Substitution energy and distance to the site's neighbours of mercury-doped crystals

The table below lists the substitution energy and distance to the site's neighbours of 12 mercury-doped crystals, and every value in it was calculated with SevenNet-l3i5+D3(BJ) in SevenNet 0.13.0.

```
crystal	crystal structure	defect	substitution energy (eV)	mean distance to neighbours (Å)
Al2Ga3InN6	P3m1	Hg-doped, cell of 48 atoms	4.32	2.1898
Ga4Se3S	P3m1	Hg-doped, cell of 48 atoms	1.23	2.5725
Al2In5P7	R3m	Hg-doped, cell of 42 atoms	1.50	2.5673
Al2O3	C2/m	Hg-doped, cell of 30 atoms	8.93	2.2105
Cu2ZnSnS4	I-42m	Hg-doped, cell of 32 atoms	0.69	2.5324
Sc3AlInN5	R3m	Hg-doped, cell of 40 atoms	5.58	2.3327
AlIn2N3	P3m1	Hg-doped, cell of 24 atoms	4.79	2.2768
ScGaIn2O6	R3	Hg-doped, cell of 40 atoms	3.73	2.3838
GaAgSeS	P-4	Hg-doped, cell of 32 atoms	1.94	2.5295
GaInSe2	P6_3mc	Hg-doped, −1.5% biaxial strain in the (0001) plane, cell of 32 atoms	1.11	2.6752
Ga2TeS2	I4_1md	Hg-doped, cell of 30 atoms	1.38	2.6696
GaIn3S4	P3m1	Hg-doped, cell of 32 atoms	1.23	2.6244
```

If we sort the table by substitution energy, Hg-doped Al2O3 comes out on top with 8.93 eV, and Hg-doped Cu2ZnSnS4 sits at the bottom with 0.69 eV. As a rule of thumb for this table, a larger distance to the site's neighbours mostly comes with a lower substitution energy, even if not every pair of crystals follows it. Not every pair follows the trend, however. Hg-doped Ga2TeS2 has a larger distance to the site's neighbours than Hg-doped Cu2ZnSnS4, with 2.6696 Å compared with 2.5324 Å, but its substitution energy of 1.38 eV is higher than the 0.69 eV of Hg-doped Cu2ZnSnS4. It can also help to split the table into groups. The 5 crystals that contain aluminium have a mean substitution energy of 5.02 eV, while the rest have a mean of 1.62 eV.

We treat every defect as neutral, and the energies assume that atoms are exchanged with the pure elements.